Crystals of space group Fmm2 that contain nitrogen: mean nearest-neighbour distance, density, lattice parameter b and band gap

In this experiment 10 crystals of space group Fmm2 that contain nitrogen were calculated with r2SCAN in VASP 6.6.1, and their mean nearest-neighbour distance, density, lattice parameter b and band gap are set out below.

| crystal | mean nearest-neighbour distance (Å) | density (g/cm³) | b (Å) | band gap (eV) |
|---|---|---|---|---|
| Al8SbAs4PN2 | 2.2758 | 3.761 | 7.67 | 0.8 |
| Sc4AlGaIn2N8 | 2.1842 | 5.731 | 9.04 | 1.8 |
| Na4P3C4N | 1.8267 | 1.619 | 10.81 | 2.8 |
| Hf4TaNb2VN8 | 2.2020 | 11.837 | 10.93 | 0.0 |
| Lu3GeN3O2 | 2.0226 | 10.353 | 10.97 | 3.0 |
| Na4PC4N3 | 1.6914 | 1.654 | 10.99 | 3.6 |
| Y3GeN3O2 | 2.0531 | 6.056 | 11.08 | 2.7 |
| WMo3N4 | 2.1569 | 10.896 | 11.40 | 0.0 |
| La3GeN3O2 | 2.1425 | 7.038 | 11.47 | 2.3 |
| Ta5V3N8 | 2.1539 | 12.082 | 11.53 | 0.0 |

Al8SbAs4PN2 shows the largest mean nearest-neighbour distance in the table (2.2758 Å), Na4PC4N3 the smallest (1.6914 Å). Sorting the table by band gap shows the mean nearest-neighbour distance decreasing for the most part. An exception is Al8SbAs4PN2: its band gap is larger than that of WMo3N4 (0.8 eV against 0.0 eV), yet its mean nearest-neighbour distance is larger (2.2758 Å against 2.1569 Å). Sc4AlGaIn2N8 and Ta5V3N8 likewise depart from the tendency. With 1.8 eV against 0.0 eV, Sc4AlGaIn2N8 has the larger band gap, but its mean nearest-neighbour distance (2.1842 Å) is larger than that of Ta5V3N8 (2.1539 Å).